Listed below are elastic constant C44 and longitudinal speed of sound for 6 crystals of space group P4/mmm. None of the values is measured, since all come from PBEsol calculations in VASP 6.6.1.

| crystal | C44 (GPa) | longitudinal speed of sound (km/s) |
|---|---|---|
| Al6CuW | 16.60 | 5.243 |
| YScN2 | 141.29 | 8.460 |
| ZnAg | 68.44 | 3.923 |
| NiRu | 196.23 | 6.451 |
| NiRu2Si2Ge | 75.48 | 6.259 |
| Ca2AsH | 21.37 | 5.466 |

Where the elastic constant C44 is higher, the longitudinal speed of sound is usually higher as well. A counterexample is found in ZnAg and Al6CuW. With 68.44 GPa against 16.60 GPa, ZnAg has the higher elastic constant C44. With 3.923 km/s against 5.243 km/s, its longitudinal speed of sound is still lower than that of Al6CuW.